**Maximum atomic spin moments of crystals of space group Cm**

For 11 crystals of space group Cm, we calculated the maximum atomic spin moments with mBJ in VASP, and the results are collected in the table below. The crystal structures used here had previously been relaxed with PBEsol. Only the mean atomic mass is derived from the formula, not from the calculations.

```
crystal,mean atomic mass (u),max. spin moment of an atom (μB)
MnZnS2,46,4.25
TiMn2MoO7,33,4.53
MnZnSe2,70,4.28
MnZnTe2,94,4.22
MnHgS2,80,4.30
Mn2CuSbSe4,76,4.20
Mn2CuAsSe4,71,4.18
Co2WSiO7,40,2.79
HfVO4,49,0.91
Co2WSnO7,48,2.77
Mn2CuBiSe4,87,4.24
```

The maximum atomic spin moment ranges from 0.91 μB for HfVO4 to 4.53 μB for TiMn2MoO7. For these crystals, knowing the mean atomic mass gives little indication of the maximum atomic spin moment. A steady rise of the maximum atomic spin moment is seen when one element is replaced by the next heavier one of its group: Mn2CuAsSe4 4.18 μB, Mn2CuSbSe4 4.20 μB, Mn2CuBiSe4 4.24 μB.